# Crystals of space group I4/mmm: densities of states near the Fermi level

This table covers 16 crystals of space group I4/mmm. Listed are densities of states near the Fermi level, calculated at the r2SCAN+SOC level with the unnamed code. Geometries come from an earlier relaxation with r2SCAN. The mean atomic mass needs no calculation. It is fixed by the formula.

```
crystal     mean atomic mass (u)  DOS within 0.2 eV of the Fermi level (states/eV per atom)
TiVGe                         57                                                       0.52
Sr2CuI2Cl4                    70                                                       0.48
Hf2TiC3                       73                                                       0.12
La2YO2                        80                                                       1.02
V4Pd5                         82                                                       1.08
MgPd3                         86                                                       0.80
Nb8Ru                         94                                                       0.91
LaPd2Ge2                      99                                                       0.51
Zr2Sb                        101                                                       0.65
WMo8                         106                                                       0.54
V4W3                         108                                                       1.00
TaPd8                        115                                                       0.69
Ag8Au                        118                                                       0.25
Ru2W                         129                                                       1.17
InAu3Sb2                     158                                                       0.39
AgAu3                        175                                                       0.27
```

Density of states near the Fermi level is highest for Ru2W (1.17 states/eV per atom) and lowest for Hf2TiC3 (0.12 states/eV per atom). Density of states near the Fermi level does not follow mean atomic mass in any clear way across this table.